A table of crystals that contain palladium with their density and mean nearest-neighbour distance

The table lists 13 crystals that contain palladium with their density and mean nearest-neighbour distance, calculated with PBEsol in the unnamed code. The mean atomic mass needs no calculation beyond the formula itself.

```
crystal       structure  density (g/cm³)  mean atomic mass (u)  mean nearest-neighbour distance (Å)
AuPdSn6Bi2           C2             9.43                 143.4                                 2.82
In2Pd            P4/mmm             8.95                 112.0                                 2.80
AgAu2Pd2Pt         Amm2            15.99                 151.6                                 2.78
LaPdPt4            Cmmm            15.58                 170.9                                 2.75
CrPdPt2          P4/mmm            15.95                 137.1                                 2.72
Li2Cd2Pd3Pt9       Fmm2            16.18                 144.6                                 2.71
Pd3Ge            I4/mcm            11.18                  98.0                                 2.54
Co12PdIr3         P-6m2            12.45                  86.9                                 2.46
Pd5Pt3Si4Ge4         Pm            10.29                  95.0                                 2.45
Pd4PtRuSi6        I-42m             7.89                  74.2                                 2.44
BePd          CsCl type             8.75                  57.7                                 2.42
Pd4S            P-42_1c            10.54                  91.5                                 2.33
PdW2B2             Immm            14.72                  99.1                                 2.07
```

Comparing any two crystals, the one with the higher mean atomic mass usually has the larger mean nearest-neighbour distance too. For PdW2B2 and Co12PdIr3, the mean atomic mass is 99.1 u and 86.9 u, and the mean nearest-neighbour distance is 2.07 Å and 2.46 Å. Here the crystal with the higher mean atomic mass has the smaller mean nearest-neighbour distance, against the tendency. LaPdPt4 and AuPdSn6Bi2 also do not follow the rule. Judged by mean atomic mass, LaPdPt4 ranks above AuPdSn6Bi2 (170.9 u against 143.4 u), whereas its mean nearest-neighbour distance is smaller than that of AuPdSn6Bi2, at 2.75 Å compared with 2.82 Å.